The following table summarizes the band gap, ionisation energy and electron affinity calculated for 9 films with (001) faces, where every calculation used PBEsol in VASP.

```
crystal	crystal structure	film	band gap (eV)	ionisation energy (eV)	electron affinity (eV)
BaSiN2(001)	Cmce	3.8 Å	1.39	2.879	1.49
Ca3AsN(001)	Pnma	6.6 Å	0.58	2.181	1.60
RbReO4(001)	I4_1/a	16.2 Å	4.23	7.548	3.32
Ge3Sn(001)	C2/m	7.1 Å, H-capped	0.86	4.626	3.77
PbSe(001)	–	9 Å, Pb at the surface	0.77	4.582	3.82
SiSn(001)	Pmma	6.0 Å, H-capped	1.02	5.024	4.00
PdPtSe4(001)	P2_1/c	8.9 Å	0.33	4.832	4.50
NaReO4(001)	I4_1/a	8.7 Å	3.50	8.047	4.55
Ba2CuP2O8(001)	–	13 Å, O at the surface	0.45	5.039	4.59
```

Among the crystals in the table, Ba2CuP2O8(001) has the largest electron affinity (4.59 eV), whereas BaSiN2(001) has the smallest (1.49 eV). Across the table, the ionisation energy generally follows the electron affinity: where the electron affinity is larger, the ionisation energy is usually higher too. Not all pairs follow the trend. For PdPtSe4(001), the electron affinity is larger than for RbReO4(001) (4.50 eV against 3.32 eV), while the ionisation energy of PdPtSe4(001) (4.832 eV) is lower than that of RbReO4(001) (7.548 eV). Although NaReO4(001) and Ba2CuP2O8(001) have nearly the same electron affinity (4.55 eV and 4.59 eV), their ionisation energies differ clearly, at 8.047 eV and 5.039 eV.